**Crystals that contain vanadium and their maximum atomic spin moment and mean nearest-neighbour distance**

The maximum atomic spin moment and mean nearest-neighbour distance in this table came from PBEsol calculations run in GPAW, one for each of the 9 crystals that contain vanadium.

| crystal | max. spin moment of an atom (μB) | mean nearest-neighbour distance (Å) |
|---|---|---|
| VSnS4 (Cmmm) | 1.08 | 2.3778 |
| TiVBe4 (F-43m) | 1.33 | 2.3379 |
| Sc2V2CoCu (P4/mmm) | 0.67 | 2.6452 |
| Zr2VRu3Si3 (Amm2) | 0.83 | 2.5068 |
| V3Pd3Pt2Ge2 (P3m1) | 1.39 | 2.4842 |
| VCuCl2F (P2/m) | 2.46 | 2.2244 |
| VO (rock salt) | 1.74 | 2.0726 |
| VSn3O8 (Immm) | 0.95 | 1.9841 |
| YVSi2S2 (P4mm) | 0.30 | 2.5484 |

There was a rough trend the other way round: a larger maximum atomic spin moment tended to come with a smaller mean nearest-neighbour distance. An exception we marked was V3Pd3Pt2Ge2. Its maximum atomic spin moment of 1.39 μB was larger than the 0.95 μB of VSn3O8, but its mean nearest-neighbour distance of 2.4842 Å came out larger than the 1.9841 Å of VSn3O8.

Calculations of this sort did not show which of these crystals can be made, and some of them have only ever existed on paper.